The 7 crystals that contain strontium in the table are listed with their effective electron mass and band gap. These were obtained from calculations with PBEsol+U in SIESTA. The geometries come from an earlier relaxation with r2SCAN.

```
crystal             electron mass (mₑ)  band gap (eV)
Sr3Mn2O8 (R-3m)                  1.633           1.58
SrTi3Pb2O9 (Amm2)                0.813           2.38
SrCa2Ti3O9 (Amm2)                0.729           2.38
BaSr2Ti3O9 (P-3m1)               0.613           2.12
BaSrTi2O6 (P4/mmm)               0.599           2.04
BaSrZr2O6 (P4/mmm)               0.476           3.09
BaSrHf2O6 (P4/mmm)               0.450           3.53
```

Crystals with a larger band gap mostly have a smaller effective electron mass. Compare SrTi3Pb2O9 with BaSrTi2O6: the band gap is 2.38 eV and 2.04 eV, so SrTi3Pb2O9 has the larger band gap. The effective electron mass of SrTi3Pb2O9 (0.813 mₑ) is nevertheless larger than that of BaSrTi2O6 (0.599 mₑ).

Of the crystals in the table, 4 contain barium. Their mean band gap is 2.69 eV, against 2.11 eV for the remaining ones. The values BaSrTi2O6 2.04 eV, BaSrZr2O6 3.09 eV, BaSrHf2O6 3.53 eV show the band gap rising at every step down the group.